**Values of density of states near the Fermi level and outward shift of the neighbours for point defects in crystals that contain tantalum**

Listed here are the density of states near the Fermi level and outward shift of the neighbours of 7 point defects in crystals that contain tantalum. Each value was computed with PBE in VASP.

```json
[
  {"crystal": "TaWSi2C4", "crystal structure": "P3m1", "defect": "Ta vacancy, cell of 31 atoms", "DOS within 0.4 eV of the Fermi level (states/eV per atom)": 0.305, "mean outward shift of neighbours (Å)": 0.001},
  {"crystal": "TaNbWP3", "crystal structure": "P3m1", "defect": "Nb-on-Ta antisite, cell of 24 atoms", "DOS within 0.4 eV of the Fermi level (states/eV per atom)": 0.346, "mean outward shift of neighbours (Å)": -0.001},
  {"crystal": "Ta2NbVO8", "crystal structure": "Cmm2", "defect": "O vacancy (site 2 of 4), cell of 23 atoms", "DOS within 0.4 eV of the Fermi level (states/eV per atom)": 0.434, "mean outward shift of neighbours (Å)": -0.058},
  {"crystal": "TaNbCo4", "crystal structure": "F-43m", "defect": "Nb-on-Ta antisite, cell of 24 atoms", "DOS within 0.4 eV of the Fermi level (states/eV per atom)": 1.538, "mean outward shift of neighbours (Å)": 0.002},
  {"crystal": "Ta3VO8", "crystal structure": "Cmmm", "defect": "Ta vacancy (site 2 of 2), cell of 23 atoms", "DOS within 0.4 eV of the Fermi level (states/eV per atom)": 0.232, "mean outward shift of neighbours (Å)": 0.220},
  {"crystal": "TaNbN2", "crystal structure": "P-3m1", "defect": "Ta vacancy, +1.2% biaxial strain in the (0001) plane, cell of 31 atoms", "DOS within 0.4 eV of the Fermi level (states/eV per atom)": 0.255, "mean outward shift of neighbours (Å)": 0.053},
  {"crystal": "Ta3Si5Ge", "crystal structure": "C2", "defect": "Si-on-Ta antisite (10-fold site), cell of 27 atoms", "DOS within 0.4 eV of the Fermi level (states/eV per atom)": 0.324, "mean outward shift of neighbours (Å)": 0.006}
]
```

Where the density of states near the Fermi level is higher, the outward shift of the neighbours is mostly smaller. This does not hold for the Nb-on-Ta antisite in TaNbCo4 and the Nb-on-Ta antisite in TaNbWP3. The Nb-on-Ta antisite in TaNbCo4 has the higher density of states near the Fermi level of the two, 1.538 states/eV per atom against 0.346 states/eV per atom. Its outward shift of the neighbours of 0.002 Å is larger than the -0.001 Å of the Nb-on-Ta antisite in TaNbWP3. The density of states near the Fermi level ranges from 0.232 states/eV per atom for the Ta vacancy in Ta3VO8 to 1.538 states/eV per atom for the Nb-on-Ta antisite in TaNbCo4.